Using SIESTA 5.4.2 at the AM05 level, we obtain the mean nearest-neighbour distance, density and formation energy for 12 crystals that contain lithium. The table below summarizes them. Unlike the other columns, the mean atomic mass requires no calculation, since the formula determines it.

```
crystal              mean atomic mass (u)  mean nearest-neighbour distance (Å)  density (g/cm³)  formation energy (eV/atom)
LiAg7 (Fm-3m)                          95                                2.861             9.55                      -0.059
LiIn2Cu3 (P-3m1)                       71                                2.508             6.56                       0.204
Li2MoSnO6 (R3)                         32                                1.956             4.70                      -1.863
NaLiSc2Te4 (P4/mmm)                    79                                2.904             5.05                      -1.036
Li2VBiO6 (R3)                          37                                1.944             5.43                      -1.723
LiBiTe2 (I4_1/amd)                    118                                3.092             6.57                      -0.480
LiCdAu6 (P4/mmm)                      163                                2.839            16.02                      -0.223
Li2InRhO4 (P-3m1)                      37                                1.877             4.81                      -1.332
LiBiO3 (R-3c)                          53                                1.981             6.97                      -1.084
LiTaO3 (P4/mbm)                        47                                2.052             6.91                      -2.670
LiO (P4_2/mmc)                         11                                1.925             1.78                      -1.140
SrLi2TaNbO7 (I4mm)                     41                                2.032             5.67                      -2.796
```

- A higher formation energy tends to go with a higher mean atomic mass in this table.
- One exception concerns LiO and LiTaO3: LiO has the higher formation energy, -1.140 eV/atom compared with -2.670 eV/atom, but its mean atomic mass, 11 u, is lower than the 47 u of LiTaO3.
- The mean formation energy is -1.801 eV/atom among the 7 crystals that contain oxygen and -0.319 eV/atom among the others.